Formation energy, volume per atom and density of crystals that contain selenium

For 9 crystals that contain selenium we calculated the formation energy, volume per atom and density with LDA, using the unnamed plane-wave code, and the results are collected in the table below. Because LDA usually underestimates volumes slightly, the densities it gives are slightly too high.

```
crystal       structure  formation energy (eV/atom)  volume per atom (Å³)  density (g/cm³)
Ga2Cu2Se3S         P3m1                       -0.21                  19.6              5.7
Zn2Cd2TeSe3         R3m                       -0.47                  25.7              5.8
As2SeO2          I4/mmm                       -0.72                  13.6              6.4
Sb4Te4SeS            Pm                       -0.15                  28.9              6.4
Cu2SeO               C2                       -0.36                  14.2              6.5
Mg3Hg5Te6Se2        R3m                       -0.43                  31.4              6.6
GaBiTeSe2           R3m                       -0.29                  25.1              7.5
Ru2AsSe            Pmm2                        0.08                  15.8              9.3
Pt4TeSe4S3         P3m1                       -0.02                  19.3              9.4
```

- The volume per atom does not follow the density in any evident way here.
- Mean atomic mass in u divided by volume per atom in Å³, multiplied by 1.6605, gives the density in g/cm³.
- Mg3Hg5Te6Se2 stands out with the largest volume per atom, 31.4 Å³, whereas the smallest value, 13.6 Å³, is found for As2SeO2.
- A similar density, 6.4 g/cm³ for Sb4Te4SeS and 6.5 g/cm³ for Cu2SeO, does not mean a similar volume per atom here: the values are 28.9 Å³ and 14.2 Å³.
- Averaged over the 5 crystals that contain tellurium, the volume per atom is 26.1 Å³, whereas the remaining crystals average 15.8 Å³.